Density of states near the Fermi level, net spin moment per atom and formation energy of crystals that contain iron

Below, the density of states near the Fermi level, net spin moment per atom and formation energy of 10 crystals that contain iron are shown. These values were obtained from PBEsol calculations in GPAW. The mean atomic mass is fixed by the formula. It is not obtained from the calculations.

| crystal | structure | DOS within 0.2 eV of the Fermi level (states/eV per atom) | net moment per atom (μB) | mean atomic mass (u) | formation energy (eV/atom) |
|---|---|---|---|---|---|
| CdFe2Ru | Heusler | 1.3 | 1.629 | 81 | 0.4009 |
| GaFe2Ru | Heusler | 1.1 | 1.325 | 71 | 0.0660 |
| FeCo2Ni4Pt | P-4m2 | 1.1 | 1.115 | 75 | −0.0449 |
| MnFe2Si | Heusler | 1.0 | 0.750 | 49 | −0.3854 |
| Fe7Co | P2/m | 0.9 | 2.185 | 56 | 0.0040 |
| Fe2Co3Pt | P-3m1 | 0.9 | 1.753 | 81 | −0.0172 |
| Fe6CoGe | P4/mmm | 0.8 | 1.874 | 58 | −0.0694 |
| Fe2Ni2O | Cmmm | 0.7 | 1.495 | 49 | −0.2471 |
| Sr2MnFeO6 | P4/mmm | 0.3 | 0.659 | 38 | −2.1684 |
| CaFe2GeO6 | Fm-3m | 0.2 | 0.633 | 32 | −1.4730 |

At the top of the range in net spin moment per atom stands Fe7Co, with 2.185 μB. At the bottom stands CaFe2GeO6, with 0.633 μB. On the whole, the formation energy is higher in crystals whose net spin moment per atom is larger. The trend is not without exceptions.

One exception is Fe6CoGe compared with GaFe2Ru: Fe6CoGe has the larger net spin moment per atom of the two (1.874 μB against 1.325 μB), yet its formation energy is lower (−0.0694 eV/atom against 0.0660 eV/atom). Fe7Co and CdFe2Ru also go against the tendency. Fe7Co has the larger net spin moment per atom (2.185 μB against 1.629 μB). Yet its formation energy is lower than that of CdFe2Ru: 0.0040 eV/atom against 0.4009 eV/atom. Averaged over the 4 crystals that contain cobalt, the net spin moment per atom is 1.732 μB. Averaged over the others, it is 1.082 μB.